Table 1 lists the volume per atom and maximum atomic spin moment of 15 crystals of space group C2/m, calculated at the rev-vdW-DF2 level with VASP 6.6.1. Only the mean atomic mass is derived from the formula, not from the calculations.

```
crystal    volume per atom (Å³)  max. spin moment of an atom (μB)  mean atomic mass (u)
MnH4Cl2O2                  12.7                             4.463                    18
FeC2N2O2                   12.1                             3.521                    20
CrCl3                      22.0                             2.842                    40
MnFeCl4                    21.5                             4.410                    42
MoCl3                      22.1                             0.795                    51
Ni2BrCl3                   20.5                             1.425                    51
CdCoCl4                    22.5                             2.495                    52
NiPbCl4                    24.0                             1.441                    68
MnBr2                      26.2                             4.369                    72
FeNi2Br6                   23.6                             3.492                    73
CoBr2                      23.4                             2.246                    73
CdNi2Br6                   25.3                             1.351                    79
MoSn2Se6                   24.3                             0.384                    90
CrPTe3                     27.0                             2.810                    93
MnSbTe3                    29.1                             2.825                   112
```

With few exceptions, the volume per atom is larger where the mean atomic mass is higher. Exceptions do occur. Ni2BrCl3 has a higher mean atomic mass than CrCl3 (51 u against 40 u), yet its volume per atom is smaller (20.5 Å³ against 22.0 Å³). Of the crystals in the table, 3 contain iron. Their mean volume per atom is 19.1 Å³, whereas that of the others is 23.3 Å³.